# Mean nearest-neighbour distance, band gap and density of crystals of space group Amm2 that contain tellurium

We report the mean nearest-neighbour distance, band gap and density of 12 crystals of space group Amm2 that contain tellurium. The values were obtained from LDA calculations in CP2K. The mean atomic mass in the table is not a result of the calculations. It follows directly from the chemical formula.

```
crystal     mean nearest-neighbour distance (Å)  mean atomic mass (u)  band gap (eV)  density (g/cm³)
LaYTe6                                    3.118                124.18           0.00              6.9
AlAgTe2                                   2.749                 97.51           0.00              6.2
ZnHg3Te4                                  2.713                147.19           0.00              7.6
Cd4Te3Se                                  2.707                113.93           0.29              5.9
AlCuTe2                                   2.658                 86.43           0.00              5.9
Zn3HgTe4                                  2.633                113.39           0.66              6.5
Mg4Te2SeS                                 2.574                 57.93           1.54              3.4
Cd4TeSeS2                                 2.568                 90.04           0.17              5.5
Mg4TeS3                                   2.485                 40.12           1.44              2.7
Mg3ZnTeS3                                 2.414                 45.26           1.50              3.2
Mg2Zn2TeS3                                2.394                 50.39           0.84              3.7
Fe4Te3S                                   2.370                 79.78           0.00              6.8
```

The band gap mostly decreases as the density increases, so a higher density usually means a smaller band gap. Zn3HgTe4 and AlCuTe2 run against this tendency. Zn3HgTe4 has the higher density of the two (6.5 g/cm³ against 5.9 g/cm³), yet its band gap is larger (0.66 eV against 0.00 eV). For the 4 crystals that contain magnesium, the mean band gap is 1.33 eV. The remaining crystals average 0.14 eV.

The volumes from LDA are usually slightly smaller than measured. Consequently, the densities are slightly overestimated.